Distance to the site's neighbours, change in volume per atom and substitution energy for a set of silicon-doped crystals that contain oxygen

For 14 silicon-doped crystals that contain oxygen, we calculated the distance to the site's neighbours, change in volume per atom and substitution energy with MACE-MPA-0+D3(BJ), using MACE, and collect the results in the following table.

<table>
<tr><th>crystal</th><th>crystal structure</th><th>defect</th><th>mean distance to neighbours (Å)</th><th>change in volume (%)</th><th>substitution energy (eV)</th></tr>
<tr><td>GaInO3</td><td>R32</td><td>Si-doped, cell of 40 atoms</td><td>1.8520</td><td>−1.212</td><td>−1.4</td></tr>
<tr><td>AlIn3O6</td><td>R3</td><td>Si-doped, cell of 40 atoms</td><td>1.8391</td><td>−0.718</td><td>1.2</td></tr>
<tr><td>TaAlO4</td><td>I4_1md</td><td>Si-doped, cell of 36 atoms</td><td>1.8374</td><td>−1.289</td><td>1.3</td></tr>
<tr><td>Al3InO6</td><td>R3</td><td>Si-doped, cell of 40 atoms</td><td>1.8346</td><td>−0.249</td><td>1.8</td></tr>
<tr><td>AlGaO3</td><td>R3</td><td>Si-doped, cell of 40 atoms</td><td>1.8325</td><td>−0.086</td><td>1.1</td></tr>
<tr><td>ZnGeO3</td><td>Pnma</td><td>Si-doped, cell of 40 atoms</td><td>1.8316</td><td>−1.427</td><td>−2.6</td></tr>
<tr><td>AlGaCu2O4</td><td>P-3m1</td><td>Si-doped, cell of 32 atoms</td><td>1.8245</td><td>−1.851</td><td>−1.6</td></tr>
<tr><td>ZrHfO4</td><td>P-4m2</td><td>Si-doped, cell of 24 atoms</td><td>1.7053</td><td>−2.493</td><td>2.9</td></tr>
<tr><td>Mg3ZnGe2O8</td><td>R-3m</td><td>Si-doped, cell of 28 atoms</td><td>1.6824</td><td>−1.768</td><td>−3.0</td></tr>
<tr><td>AlGaIn2O6</td><td>Cm</td><td>Si-doped, cell of 30 atoms</td><td>1.6479</td><td>−0.765</td><td>−4.2</td></tr>
<tr><td>SbPO4</td><td>P2_1/m</td><td>Si-doped, cell of 24 atoms</td><td>1.6442</td><td>−1.995</td><td>0.0</td></tr>
<tr><td>AlPO4</td><td>C222_1</td><td>Si-doped, cell of 24 atoms</td><td>1.6341</td><td>−3.953</td><td>1.7</td></tr>
<tr><td>BaO2</td><td>I4/mmm</td><td>Si-doped, cell of 24 atoms</td><td>1.6321</td><td>3.765</td><td>3.2</td></tr>
<tr><td>TaBO4</td><td>I4_1/amd</td><td>Si-doped, cell of 36 atoms</td><td>1.5948</td><td>2.739</td><td>0.4</td></tr>
</table>

The highest substitution energy in the table belongs to Si-doped BaO2, with 3.2 eV, and the lowest substitution energy to Si-doped AlGaIn2O6, with −4.2 eV. No clear trend links the change in volume per atom to the substitution energy in this table. The energies listed are for neutral defects, where atoms are exchanged with the pure elements.